Calculations with PBEsol in GPAW 26.7.0 have given us the electron affinity, band gap and ionisation energy of 12 films with (100) faces, which are set out in the table below. The geometries entering these calculations come from an earlier relaxation with r2SCAN.

```json
[
  {"crystal": "RbKS3(100)", "crystal structure": "Cmc2_1", "film": "11.0 Å", "electron affinity (eV)": 3.234, "band gap (eV)": 1.3, "ionisation energy (eV)": 4.56},
  {"crystal": "RbAuI3(100)", "crystal structure": "C2/m", "film": "11.7 Å", "electron affinity (eV)": 4.171, "band gap (eV)": 0.7, "ionisation energy (eV)": 4.84},
  {"crystal": "Ga2InAs2P(100)", "crystal structure": "Imm2", "film": "8.1 Å", "electron affinity (eV)": 3.896, "band gap (eV)": 1.2, "ionisation energy (eV)": 5.08},
  {"crystal": "Mg5Te3Se2(100)", "crystal structure": "C2/m", "film": "13.7 Å", "electron affinity (eV)": 4.143, "band gap (eV)": 1.1, "ionisation energy (eV)": 5.29},
  {"crystal": "AlGa2P3(100)", "crystal structure": "C2", "film": "17.3 Å", "electron affinity (eV)": 4.270, "band gap (eV)": 1.1, "ionisation energy (eV)": 5.37},
  {"crystal": "B3P2N(100)", "crystal structure": "Imm2", "film": "9.0 Å", "electron affinity (eV)": 4.500, "band gap (eV)": 1.0, "ionisation energy (eV)": 5.51},
  {"crystal": "Cd3SeS2(100)", "crystal structure": "Imm2", "film": "8.4 Å", "electron affinity (eV)": 4.388, "band gap (eV)": 1.6, "ionisation energy (eV)": 5.96},
  {"crystal": "ZrHfS4(100)", "crystal structure": "I-4m2", "film": "5.1 Å", "electron affinity (eV)": 5.047, "band gap (eV)": 1.2, "ionisation energy (eV)": 6.26},
  {"crystal": "Zn2CdS3(100)", "crystal structure": "Cmc2_1", "film": "5.9 Å", "electron affinity (eV)": 3.838, "band gap (eV)": 2.6, "ionisation energy (eV)": 6.46},
  {"crystal": "InHO2(100)", "crystal structure": "Pmn2_1", "film": "10.0 Å", "electron affinity (eV)": 4.846, "band gap (eV)": 1.6, "ionisation energy (eV)": 6.49},
  {"crystal": "SnSiO4(100)", "crystal structure": "P-42_1m", "film": "9.1 Å", "electron affinity (eV)": 5.279, "band gap (eV)": 1.9, "ionisation energy (eV)": 7.15},
  {"crystal": "SiO2(100)", "crystal structure": "rutile", "film": "10.5 Å", "electron affinity (eV)": 3.729, "band gap (eV)": 4.7, "ionisation energy (eV)": 8.40}
]
```

Looking across the table, the band gap and the ionisation energy mostly move together, so that a larger band gap usually comes with a higher ionisation energy. Against this trend, RbKS3(100) combines a larger band gap than B3P2N(100) (1.3 eV versus 1.0 eV) with an ionisation energy that is lower (4.56 eV versus 5.51 eV). The largest band gap in the table belongs to SiO2(100) (4.7 eV), and the smallest to RbAuI3(100) (0.7 eV).